## Films that contain zinc: mean nearest-neighbour distance and electron affinity

Calculations with r2SCAN+D3(BJ) in the unnamed plane-wave code supply the mean nearest-neighbour distance and electron affinity of 12 films that contain zinc, and these values make up the table below.

\begin{tabular}{lrrrr}
\hline
crystal & crystal structure & film & mean nearest-neighbour distance (Å) & electron affinity (eV) \\
\hline
ZnGeO3(10-11) & R-3 & 8.2 Å & 1.81 & 5.00 \\
Zn2GeSnAs4(100) & I-4 & 14.4 Å & 2.44 & 4.62 \\
MgZnHgTe3(100) & Imm2 & 11.2 Å & 2.69 & 3.85 \\
ZnSiN2(11-20) & P3m1 & 7.7 Å & 1.76 & 3.84 \\
Zn2BeTeSe2(11-20) & P3m1 & 6.0 Å & 2.32 & 3.66 \\
ZnCd2Se2S(100) & I-4m2 & 4.2 Å & 2.42 & 3.56 \\
Zn4CdTe4Se(100) & Imm2 & 6.4 Å & 2.54 & 3.52 \\
Zn2SeS(11-20) & P3m1 & 7.8 Å & 2.31 & 3.29 \\
MgZn2N2(10-11) & P-3m1 & 7.7 Å & 2.06 & 3.26 \\
MgZn2Te3(100) & Imm2 & 10.9 Å & 2.63 & 3.21 \\
ZnCN2(110) & I-42d & 12.4 Å & 1.40 & 2.79 \\
NaScZn4N4(100) & P2/m & 17.3 Å & 2.06 & 2.55 \\
\hline
\end{tabular}

The largest electron affinity in the table belongs to ZnGeO3(10-11) (5.00 eV), the smallest to NaScZn4N4(100) (2.55 eV). In this table, the electron affinity and the mean nearest-neighbour distance show no clear relation to each other. For MgZnHgTe3(100) and ZnSiN2(11-20), the electron affinities are nearly equal (3.85 eV, 3.84 eV), whereas the mean nearest-neighbour distances, 2.69 Å and 1.76 Å, differ markedly.